For 9 films with (010) faces that contain phosphorus, the band gap and electron affinity were computed with r2SCAN, using the unnamed code. The results are given in the table.

| crystal | crystal structure | film | band gap (eV) | electron affinity (eV) |
|---|---|---|---|---|
| AlGa3P2N2(010) | Cm | 3.5 Å | 2.8 | 3.154 |
| GaInAsP(010) | Cm | 4.1 Å | 2.2 | 3.554 |
| AlGaIn2P4(010) | Cm | 8.1 Å | 1.7 | 3.978 |
| MgGeP2(010) | Pna2_1 | 12.2 Å | 1.7 | 4.015 |
| AlGa2AsP2(010) | – | 12 Å, As at the surface | 1.4 | 4.189 |
| RuPSe(010) | P2_1/c | 5.9 Å | 0.3 | 4.719 |
| Nb2AsP(010) | Imm2 | 3.4 Å | 0.2 | 4.780 |
| OsP2(010) | Pnnm | 14.7 Å | 0.7 | 4.864 |
| AlGa2P2N(010) | – | 12 Å, N at the surface | 0.2 | 4.918 |

The electron affinity is largest for AlGa2P2N(010) (4.918 eV) and smallest for AlGa3P2N2(010) (3.154 eV). Crystals with a larger band gap mostly have a smaller electron affinity, though this is a tendency and not a strict rule. OsP2(010) and RuPSe(010) go against this trend. OsP2(010) has the larger band gap of the two (0.7 eV against 0.3 eV), yet its electron affinity (4.864 eV) is larger than that of RuPSe(010) (4.719 eV).